## Point defects in crystals that contain phosphorus: calculated change in volume per atom and maximum gap near the Fermi level

This memo covers 15 point defects in crystals that contain phosphorus. For each one the table gives the change in volume per atom and maximum gap near the Fermi level, calculated with PBEsol in GPAW 26.7.0.

<table>
<tr><th>crystal</th><th>crystal structure</th><th>defect</th><th>change in volume (%)</th><th>max. gap near the Fermi level (eV)</th></tr>
<tr><td>Mg2P2O7</td><td>C2/m</td><td>25% Ge</td><td>4.3</td><td>4.540</td></tr>
<tr><td>PH4F</td><td>P6_3mc</td><td>Se-doped, cell of 36 atoms</td><td>7.6</td><td>4.008</td></tr>
<tr><td>Al4AsP3</td><td>Pm</td><td>25% Zn</td><td>-1.2</td><td>1.338</td></tr>
<tr><td>GaP</td><td>zinc blende</td><td>6.25% Ge</td><td>0.7</td><td>1.314</td></tr>
<tr><td>AlP</td><td>Imm2</td><td>As-doped, −1% biaxial strain in the (110) plane, cell of 32 atoms</td><td>0.4</td><td>1.226</td></tr>
<tr><td>BP</td><td>zinc blende</td><td>As-doped, cell of 32 atoms</td><td>1.0</td><td>1.210</td></tr>
<tr><td>Al2InP3</td><td>Cm</td><td>Sn-doped, cell of 36 atoms</td><td>0.3</td><td>1.165</td></tr>
<tr><td>Al4As3P</td><td>Pmm2</td><td>Sb-doped, cell of 32 atoms</td><td>1.5</td><td>1.121</td></tr>
<tr><td>Al2AsP</td><td>R3m</td><td>Cd-doped, cell of 28 atoms</td><td>1.1</td><td>1.111</td></tr>
<tr><td>K4HgP2</td><td>R-3m</td><td>Rb-doped, cell of 28 atoms</td><td>0.8</td><td>0.985</td></tr>
<tr><td>AlBP2</td><td>R3m</td><td>Hg-doped, cell of 28 atoms</td><td>3.8</td><td>0.712</td></tr>
<tr><td>Al2InAsP2</td><td>P3m1</td><td>Ge-doped, cell of 24 atoms</td><td>1.0</td><td>0.694</td></tr>
<tr><td>LiAgP2S6</td><td>C2</td><td>8.33% As</td><td>-0.8</td><td>0.547</td></tr>
<tr><td>Ga3InP4</td><td>P-43m</td><td>12.5% Si</td><td>1.0</td><td>0.473</td></tr>
<tr><td>Li3P</td><td>P6_3/mmc</td><td>12.5% Ge, +2% biaxial strain in the (0001) plane</td><td>1.1</td><td>0.265</td></tr>
</table>

Mg2P2O7 with 25% Ge has the largest maximum gap near the Fermi level in the table, at 4.540 eV, and Li3P with 12.5% Ge the smallest maximum gap near the Fermi level, at 0.265 eV. There is no consistent pattern linking maximum gap near the Fermi level to change in volume per atom among these entries.